Table: net spin moments per atom for crystals that contain manganese

Runs with PBEsol in CP2K give the net spin moments per atom of 20 crystals that contain manganese shown below. These calculations use structures relaxed earlier with PBE. The atomic mass column needs no calculation. Each value derives from the formula.

| crystal | net moment per atom (μB) | mean atomic mass (u) |
|---|---|---|
| MnCoBi4 (P2/m) | 0.455 | 158.3 |
| MnCoBi2Sb2 (Pm) | 0.400 | 129.2 |
| TaMn (Cmmm) | 0.000 | 117.9 |
| MnCoBiSb3 (Pm) | 0.367 | 114.7 |
| Mn2AuPd (Pmmm) | 0.000 | 103.3 |
| Mn2PdPt (Pmmm) | 0.000 | 102.8 |
| MnCoSb4 (P2/m) | 0.349 | 100.2 |
| Mn2NiPt (I4/mmm) | 2.210 | 90.9 |
| La4MnFeRu2Si4 (I-42m) | 0.206 | 81.7 |
| MgMn2Se3 (Cmcm) | 0.000 | 61.8 |
| BaHfMn2O6 (R3) | 0.200 | 52.2 |
| Mn3CoNi2P3 (Amm2) | 0.881 | 48.2 |
| MgMnSeO (Cm) | 0.000 | 43.6 |
| ScMn2CuS4 (P4/mmm) | 0.343 | 43.3 |
| HfTiMn2O6 (R3) | 0.000 | 43.2 |
| MnFeO2 (I4_1/amd) | 2.170 | 35.7 |
| RbKMn2F6 (Fm-3m) | 0.000 | 34.8 |
| ZrTiMn2O6 (R3) | 0.000 | 34.5 |
| YScMn2O6 (P-3m1) | 0.800 | 34.0 |
| MnF2 (rutile) | 0.000 | 31.0 |

The mean atomic mass and the net spin moment per atom show no clear relation here.